Calculated with HSE06 in the unnamed plane-wave code, the band gaps of 10 crystals of space group Cm are set out below. Before these calculations, the crystal structures were relaxed with r2SCAN. The mean atomic mass requires no calculation, being determined by the formula.

| crystal | band gap (eV) | mean atomic mass (u) |
|---|---|---|
| Al2SiGeO7 | 5.71 | 24 |
| Ga2SiGeO7 | 4.75 | 32 |
| In2SiGeO7 | 4.27 | 40 |
| Al2GaInO6 | 4.27 | 33 |
| GaIn3P4 | 1.48 | 67 |
| Al2InB3As6 | 0.86 | 54 |
| ZnGaAuSe3 | 0.43 | 95 |
| AlInBSb3 | 0.39 | 86 |
| NbN | 0.00 | 53 |
| WN | 0.00 | 99 |

The series Al2SiGeO7 5.71 eV, Ga2SiGeO7 4.75 eV, In2SiGeO7 4.27 eV, in which one element moves down its group, shows a band gap that falls at every step. There is a general tendency for a higher mean atomic mass to be accompanied by a smaller band gap. The tendency does not hold for ZnGaAuSe3 and NbN. Here the crystal with the higher mean atomic mass, ZnGaAuSe3 (95 u against 53 u), has the larger band gap (0.43 eV against 0.00 eV). The mean band gap is 4.75 eV for the 4 crystals that contain oxygen and 0.53 eV for the remainder.